**Computed values of band gap, electron affinity and ionisation energy: films with (010) faces**

For each of 16 films with (010) faces, the table gives band gap, electron affinity and ionisation energy. The values come from calculations with RPBE, carried out in VASP 6.6.1. Structures: relaxed with PBE prior to the calculations reported here.

| crystal | crystal structure | film | band gap (eV) | electron affinity (eV) | ionisation energy (eV) |
|---|---|---|---|---|---|
| ZrHfO4(010) | Pc | 10.6 Å | 4.06 | 2.84 | 6.90 |
| TiO2(010) | Pnma | 7.5 Å | 3.27 | 4.31 | 7.58 |
| Si3Ge(010) | P2_1/m | 3.9 Å, H-capped | 2.90 | 2.63 | 5.53 |
| ZnCd2Se2S(010) | Cm | 8.4 Å | 1.70 | 4.06 | 5.75 |
| Pb5SeS4(010) | C2/m | 8.6 Å | 1.41 | 3.15 | 4.56 |
| AlIn2AsP2(010) | Imm2 | 12.4 Å | 1.31 | 3.79 | 5.10 |
| ZnCdHgTe3(010) | – | 9 Å, Te at the surface | 1.13 | 3.92 | 5.06 |
| Na2Bi2TeS3(010) | Cm | 10.4 Å | 1.01 | 3.62 | 4.63 |
| Zn2Cd2Hg2Te3Se3(010) | – | 9 Å, Se at the surface | 0.89 | 4.40 | 5.29 |
| AlGaInAs3(010) | Imm2 | 10.4 Å | 0.86 | 4.03 | 4.89 |
| Ge2BiSbTe5(010) | Cm | 12.3 Å | 0.71 | 3.87 | 4.58 |
| LiBC5(010) | Amm2 | 7.6 Å | 0.66 | 4.52 | 5.18 |
| GaIn4As5(010) | Imm2 | 10.8 Å | 0.63 | 4.16 | 4.79 |
| Sc4AlInN6(010) | Cmmm | 13.4 Å | 0.45 | 3.17 | 3.63 |
| AlInCu2O4(010) | C2/m | 7.7 Å | 0.28 | 4.18 | 4.46 |
| SiGe2C3(010) | Cm | 9.6 Å | 0.17 | 4.34 | 4.52 |

Where the ionisation energy is higher, the band gap is mostly larger as well. Against the trend, LiBC5(010), although its ionisation energy (5.18 eV) is higher than that of Pb5SeS4(010) (4.56 eV), has a band gap of 0.66 eV, which is smaller than the 1.41 eV of Pb5SeS4(010). Averaged over the 3 crystals that contain oxygen, the band gap is 2.54 eV. Over the others it is 1.06 eV. Of all entries, ZrHfO4(010) has the largest band gap, 4.06 eV, and SiGe2C3(010) the smallest band gap, 0.17 eV.